# Ionisation energy, electron affinity and minimum direct gap calculated for films that contain germanium

The table below lists the ionisation energy, electron affinity and minimum direct gap of 6 films that contain germanium, all calculated with HSE06@PBE in GPAW. Prior to computing the properties, each structure was relaxed with PBEsol.

```
crystal          crystal structure              film  ionisation energy (eV)  electron affinity (eV)  minimum direct gap (eV)
ZnTl2GeSe4(100)              I-42m             4.0 Å                     6.0                     4.5                     1.45
Ge2N2O(010)                     Cc            10.8 Å                     7.5                     4.3                     3.29
Na3AlGeSe(010)                Ima2             6.9 Å                     2.9                     1.9                     1.26
ZrGeO4(010)                   Cmmm            16.7 Å                     8.5                     5.6                     2.89
SiGe2(11-20)                  P3m1   7.9 Å, H-capped                     4.9                     3.1                     1.83
GeC(10-10)                wurtzite  11.2 Å, H-capped                     4.9                     1.4                     3.51
```

Of all entries, GeC(10-10) has the smallest electron affinity at 1.4 eV, whereas ZrGeO4(010) reaches 5.6 eV, the largest electron affinity listed. There is a general tendency for the ionisation energy to be higher where the electron affinity is larger. One deviation concerns ZnTl2GeSe4(100) and Ge2N2O(010), where the electron affinity is larger for ZnTl2GeSe4(100) (4.5 eV, compared with 4.3 eV for Ge2N2O(010)) but the ionisation energy of ZnTl2GeSe4(100) (6.0 eV) is lower than that of Ge2N2O(010) (7.5 eV).